**A table of electron affinity, band gap and ionisation energy for sheets that contain oxygen**

What follows is a table of 10 sheets that contain oxygen with their electron affinity, band gap and ionisation energy, each value calculated with r2SCAN+rVV10 in VASP. The crystal structures themselves had been relaxed beforehand with rev-vdW-DF2.

```
crystal          form  electron affinity (eV)  band gap (eV)  ionisation energy (eV)
MoO3         3 layers                    6.86            2.0                    8.86
VClO         2 layers                    5.44            0.2                    5.60
CrBrO        2 layers                    4.78            1.2                    5.97
SnSO4        2 layers                    4.16            4.2                    8.39
Tl2O     single layer                    3.79            1.3                    5.04
SnO          2 layers                    3.46            1.3                    4.78
PbO          4 layers                    2.66            2.1                    4.80
HfSnO3       2 layers                    2.46            2.8                    5.29
SnPbO2   single layer                    2.00            2.9                    4.90
NiH2O2       2 layers                    0.94            2.0                    2.90
```

The electron affinity ranges from 0.94 eV for NiH2O2 up to 6.86 eV for MoO3. The electron affinity follows the ionisation energy fairly well, in the sense that crystals whose ionisation energy is higher mostly have a larger electron affinity too. An example that does not follow the pattern is SnSO4, whose ionisation energy of 8.39 eV exceeds the 5.60 eV of VClO, while the electron affinity of SnSO4 (4.16 eV) is smaller than that of VClO (5.44 eV).